## Maximum shift of a host atom and maximum gap near the Fermi level of point defects in crystals that contain germanium

Using CP2K with PBE+D3, we computed the maximum shift of a host atom and maximum gap near the Fermi level of 6 point defects in crystals that contain germanium, and the table reports the results.

```
crystal    crystal structure                                                     defect  max. shift of a host atom (Å)  max. gap near the Fermi level (eV)
LiGeBO4                  I-4                          Cu interstitial, cell of 36 atoms                            0.1                                1.36
GeO2                P4_2/mnm                                O vacancy, cell of 23 atoms                            0.1                                1.12
SiGeO4                    Pc                        Ge-on-Si antisite, cell of 24 atoms                            0.2                                3.99
ZnGeP2                 I-42d                               Zn vacancy, cell of 31 atoms                            0.2                                1.15
Ge3N4                   P31c                          Cu interstitial, cell of 29 atoms                            0.3                                0.95
SiGeSn2O8               C2/m  O vacancy (next to 1 Ge, 1 Si and 1 Sn), cell of 35 atoms                            0.8                                1.50
```

Sorting the crystals by maximum shift of a host atom does not bring any clear order into their maximum gaps near the Fermi level.